# Calculated volume per atom, effective hole mass, formation energy and effective electron mass of crystals that contain strontium

We calculated the volume per atom, effective hole mass, formation energy and effective electron mass of 10 crystals that contain strontium with r2SCAN, using VASP, and the results are given below.

| crystal | volume per atom (Å³) | hole mass (mₑ) | formation energy (eV/atom) | electron mass (mₑ) |
|---|---|---|---|---|
| Sr4MgZnN4 (Cmmm) | 19.6 | 0.770 | −0.7055 | 0.3 |
| SrAu2SiS4 (I222) | 23.8 | 0.529 | −0.9477 | 0.3 |
| SrMgTe2 (R-3m) | 31.7 | 0.345 | −1.4706 | 0.4 |
| Sr3PbO4 (Pm-3m) | 17.3 | 0.187 | −2.5573 | 0.3 |
| Sr2SnO4 (I4/mmm) | 14.9 | 1.385 | −2.6703 | 0.4 |
| Sr6GeO8 (Fm-3m) | 16.9 | 1.314 | −2.7636 | 0.4 |
| Ba3SrCa2O6 (P-62m) | 17.6 | 1.000 | −2.8522 | 0.7 |
| Sr2HfGeO6 (Fm-3m) | 12.3 | 1.159 | −3.1521 | 0.4 |
| Sr3Nb2O8 (R-3m) | 15.7 | 2.236 | −3.1900 | 0.4 |
| SrHfSi3O9 (P-6c2) | 13.6 | 2.831 | −3.3490 | 0.5 |

Where the effective hole mass was larger, the formation energy was usually lower. This did not hold for Sr4MgZnN4 and Sr3PbO4. Sr4MgZnN4 had a larger effective hole mass (0.770 mₑ, against 0.187 mₑ for Sr3PbO4), and yet its formation energy was higher: −0.7055 eV/atom against −2.5573 eV/atom. Another pair that did not follow the tendency was Sr2SnO4 and Ba3SrCa2O6. Sr2SnO4 had the larger effective hole mass (1.385 mₑ versus 1.000 mₑ), but its formation energy was higher, at −2.6703 eV/atom against −2.8522 eV/atom. Averaged over the 7 crystals that contain oxygen, the effective hole mass was 1.445 mₑ, compared with 0.548 mₑ for the others.